# Computed maximum shift of a host atom, defect formation energy and outward shift of the neighbours for point defects in crystals that contain oxygen

This report covers 11 point defects in crystals that contain oxygen. Their maximum shift of a host atom, defect formation energy and outward shift of the neighbours were obtained from MACE-MPA-0 calculations carried out in MACE 0.3.16 and are given in the following table.

```
crystal     crystal structure                                                                         defect  max. shift of a host atom (Å)  defect formation energy (eV)  mean outward shift of neighbours (Å)
Ta2O5                      Cm                                     O vacancy (site 8 of 11), cell of 41 atoms                           0.58                          3.96                                   0.2
Al2Cd3SnO8                 Cm                                      O vacancy (site 8 of 8), cell of 27 atoms                           0.31                          2.63                                   0.3
Lu2O3                    Ia-3                                                    O vacancy, cell of 39 atoms                           0.22                          5.17                                   0.2
MgZn4O5                    Cm                                     Zn vacancy (site 1 of 4), cell of 29 atoms                           0.20                          4.54                                   0.2
LiInO                  P4/mmm                                                   Li vacancy, cell of 23 atoms                           0.17                          2.60                                   0.2
BaSr4O5                  Immm                                      O vacancy (site 3 of 3), cell of 29 atoms                           0.16                          5.82                                   0.1
Al2SiO5                   P-1                              Al-on-Si antisite (site 1 of 2), cell of 32 atoms                           0.12                          1.41                                   0.1
SiGeO4                   Cmmm  Si-on-Ge antisite, −2.25% biaxial strain in the (001) plane, cell of 24 atoms                           0.09                         -3.17                                  -0.1
Mg3ZnO4                 P-6m2                              Zn-on-Mg antisite (site 1 of 2), cell of 32 atoms                           0.05                          2.54                                   0.0
MgZn2O3                  P31m                              Mg-on-Zn antisite (site 2 of 2), cell of 36 atoms                           0.03                         -2.37                                   0.0
MgZn3O4                  Amm2                              Mg-on-Zn antisite (site 1 of 2), cell of 32 atoms                           0.02                         -2.37                                   0.0
```

The largest maximum shift of a host atom in the table belongs to the O vacancy in Ta2O5 (0.58 Å), the smallest to the Mg-on-Zn antisite in MgZn3O4 (0.02 Å). A larger outward shift of the neighbours is, for the most part, accompanied by a larger maximum shift of a host atom. This does not hold for the Mg-on-Zn antisite in MgZn2O3 and the Si-on-Ge antisite in SiGeO4. The outward shift of the neighbours is 0.0 Å for the Mg-on-Zn antisite in MgZn2O3 and -0.1 Å for the Si-on-Ge antisite in SiGeO4, while the maximum shift of a host atom is 0.03 Å and 0.09 Å, so the maximum shift of a host atom of the Mg-on-Zn antisite in MgZn2O3 is smaller. A distinction can be drawn between the 4 crystals that contain zinc, with a mean maximum shift of a host atom of 0.07 Å, and the rest, with 0.24 Å. Each defect is taken to be neutral, and its energy refers to exchange of atoms with the pure elements.